These are my r2SCAN results from the unnamed code for 10 crystals of 5 elements, listing the density, minimum optical phonon frequency, band gap and volume per atom of each.

```
crystal,structure,density (g/cm³),min. optical phonon at Γ (cm⁻¹),band gap (eV),volume per atom (Å³)
CsBe2BO3F2,R32,3.356,69.70,6.674,13.62
Sr2Ti2Sb2OF2,I4/mmm,5.335,77.17,0.000,19.66
Li2MgSiSe3S,Cm,3.093,83.50,2.957,22.50
Sr2CaGa3Sn3H3,R3,5.041,73.51,0.713,21.51
Sr3TaIn3Si2O14,P321,5.339,-88.17,3.585,14.45
Sr2Cu2SeSF2,P4mm,5.365,55.88,1.895,17.46
BaSrHfPbO6,F-43m,7.925,-149.46,3.066,14.81
ZnCu2SiSe2S2,C2,4.729,72.94,1.238,19.43
BaCaHfTiO6,F-43m,6.353,-160.02,2.976,13.06
CdCu2SiSe2S2,Fmm2,4.916,51.23,1.097,20.67
```

The volume per atom and the minimum optical phonon frequency follow each other fairly well: a larger volume per atom mostly means a higher minimum optical phonon frequency, with some exceptions. One case that doesn't fit is BaSrHfPbO6 compared with CsBe2BO3F2. The volume per atom of BaSrHfPbO6 is 14.81 Å³ and that of CsBe2BO3F2 is 13.62 Å³, but the minimum optical phonon frequency of BaSrHfPbO6 (−149.46 cm⁻¹) is lower than the 69.70 cm⁻¹ of CsBe2BO3F2. I should point out the negative entries in the table. They are imaginary phonon frequencies, and they show that the structure is not stable in this form.